**On the defect formation energy and outward shift of the neighbours of point defects in crystals that contain indium**

For 6 point defects in crystals that contain indium, the defect formation energy and outward shift of the neighbours were calculated with PBEsol in VASP, and the results are collected in the following table.

<table>
<tr><th>crystal</th><th>crystal structure</th><th>defect</th><th>defect formation energy (eV)</th><th>mean outward shift of neighbours (Å)</th></tr>
<tr><td>GaIn3Sb3P</td><td>Amm2</td><td>In-on-Ga antisite, cell of 32 atoms</td><td>0.2</td><td>0.133</td></tr>
<tr><td>Al6GaInN8</td><td>Pm</td><td>N vacancy (site 4 of 8), cell of 31 atoms</td><td>4.2</td><td>-0.013</td></tr>
<tr><td>Al3InC3</td><td>P-6m2</td><td>Al vacancy (4-fold site), cell of 27 atoms</td><td>2.3</td><td>0.841</td></tr>
<tr><td>Sc3InN4</td><td>I4/mmm</td><td>In vacancy, cell of 31 atoms</td><td>4.6</td><td>0.065</td></tr>
<tr><td>GaInAs2</td><td>R3m</td><td>As-on-In antisite, cell of 28 atoms</td><td>1.5</td><td>-0.031</td></tr>
<tr><td>Al4InSb5</td><td>R3m</td><td>Al vacancy (site 3 of 4), cell of 29 atoms</td><td>2.4</td><td>-0.308</td></tr>
</table>

The values of the outward shift of the neighbours extend from -0.308 Å, obtained for the Al vacancy in Al4InSb5, up to 0.841 Å, obtained for the Al vacancy in Al3InC3. Within this set of crystals, the outward shift of the neighbours shows no evident dependence on the defect formation energy.

Only neutral defects are considered, and the atoms added or removed are exchanged with the pure elements.